Band gap and electron affinity across films with (010) faces that contain sulfur

Each row is one of 12 films with (010) faces that contain sulfur, with its calculated band gap and electron affinity. The method was HSE06@PBE, and the program was GPAW. The structures were relaxed beforehand with r2SCAN.

```json
[
  {"crystal": "TlBS3(010)", "crystal structure": "P2_1/c", "film": "11.8 Å", "band gap (eV)": 2.9, "electron affinity (eV)": 2.487},
  {"crystal": "PbSO3(010)", "crystal structure": "P2_1/m", "film": "5.4 Å", "band gap (eV)": 4.4, "electron affinity (eV)": 2.494},
  {"crystal": "MgPbS2(010)", "crystal structure": "Pmmn", "film": "8.5 Å", "band gap (eV)": 1.9, "electron affinity (eV)": 2.973},
  {"crystal": "Cd5Se2S3(010)", "crystal structure": "Cm", "film": "4.2 Å", "band gap (eV)": 2.9, "electron affinity (eV)": 3.610},
  {"crystal": "MgCd2S3(010)", "crystal structure": "Imm2", "film": "6.1 Å", "band gap (eV)": 3.1, "electron affinity (eV)": 3.639},
  {"crystal": "Zn2BeTeS2(010)", "crystal structure": "Imm2", "film": "5.9 Å", "band gap (eV)": 1.7, "electron affinity (eV)": 3.641},
  {"crystal": "PbSnS2(010)", "crystal structure": "Amm2", "film": "6.2 Å", "band gap (eV)": 1.3, "electron affinity (eV)": 3.790},
  {"crystal": "Cd2HgTe2S(010)", "crystal structure": "Imm2", "film": "4.5 Å", "band gap (eV)": 1.9, "electron affinity (eV)": 3.885},
  {"crystal": "Cd3Se2S(010)", "crystal structure": "Cmc2_1", "film": "7.4 Å", "band gap (eV)": 2.2, "electron affinity (eV)": 4.138},
  {"crystal": "Ag2SO4(010)", "crystal structure": "Fddd", "film": "8.5 Å", "band gap (eV)": 3.0, "electron affinity (eV)": 4.512},
  {"crystal": "InAgS2(010)", "crystal structure": "Pna2_1", "film": "12.3 Å", "band gap (eV)": 2.1, "electron affinity (eV)": 4.517},
  {"crystal": "TaTlS3(010)", "crystal structure": "Pnma", "film": "3.5 Å", "band gap (eV)": 2.4, "electron affinity (eV)": 4.549}
]
```

The band gap ranges from 1.3 eV for PbSnS2(010) to 4.4 eV for PbSO3(010). In this table the band gap neither rises nor falls with the electron affinity in any clear way. The electron affinity of MgCd2S3(010) is 3.639 eV, that of Zn2BeTeS2(010) is 3.641 eV, nearly the same. The band gap is 3.1 eV for MgCd2S3(010) but 1.7 eV for Zn2BeTeS2(010).